Comparison of crystals of space group Cm by minimum optical phonon frequency and Young's modulus

We calculated the minimum optical phonon frequency and Young's modulus of 15 crystals of space group Cm with PET-OMat-S in UPET 0.3.1 and list the results below.

| crystal | min. optical phonon at Γ (cm⁻¹) | Young's modulus (GPa) |
|---|---|---|
| TiTaSiGe | 95 | 151 |
| Ga8In2Sb5As5 | 30 | 72 |
| Zr2Hf3C4N | 119 | 411 |
| Al2In4Sb3P3 | 31 | 67 |
| Cd6TeSe2S3 | 31 | 42 |
| Ti2Nb3CrN6 | 49 | 287 |
| Al8SbP7 | 52 | 106 |
| TaNb5C5 | 149 | 362 |
| In5Sb2As2P | 37 | 59 |
| AlIn4BAs5P | 42 | 78 |
| Mo3Si3C5 | 140 | 261 |
| HfNb5C5 | 160 | 361 |
| Ta2FeBiO8 | 53 | 170 |
| ZrTi2Nb2N5 | 74 | 329 |
| Ge4SnTe4S | 36 | 42 |

Crystals with a higher minimum optical phonon frequency tend to have a higher Young's modulus as well. Compared with Ti2Nb3CrN6, TiTaSiGe has a higher minimum optical phonon frequency (95 cm⁻¹ against 49 cm⁻¹) but a lower Young's modulus (151 GPa against 287 GPa), contrary to the trend. Splitting the table into the 4 crystals that contain carbon and the rest gives a mean minimum optical phonon frequency of 142 cm⁻¹ for the first group and 48 cm⁻¹ for the second.